A table of minimum direct gap and ionisation energy for sheets that contain oxygen

The table below lists the minimum direct gap and ionisation energy of 9 sheets that contain oxygen. All values were calculated with optB86b-vdW in VASP. The atomic positions and cell shapes come from an earlier relaxation with PBE+D3(BJ).

```
crystal          form  minimum direct gap (eV)  ionisation energy (eV)
Bi2S2O       2 layers                     0.67                    5.18
SnPbO2       4 layers                     1.73                    4.92
SnO          3 layers                     1.89                    4.47
MgH2O2       2 layers                     3.01                    4.61
ZnWO4    single layer                     3.69                    7.83
Tl2O         2 layers                     1.00                    4.89
LaIO     single layer                     3.40                    6.67
CaH2O2       2 layers                     3.41                    4.96
AgNO2        5 layers                     1.45                    6.68
```

It is natural to ask whether the minimum direct gap and the ionisation energy are linked. For the crystals in this table, there is no clear sign that they are. Among these crystals, the ionisation energy is highest for ZnWO4, where it reaches 7.83 eV. It is lowest for SnO, at 4.47 eV. Looking only at the minimum direct gap, we could hardly tell LaIO (3.40 eV) from CaH2O2 (3.41 eV). Their ionisation energy, however, is clearly different, with 6.67 eV for LaIO and 4.96 eV for CaH2O2.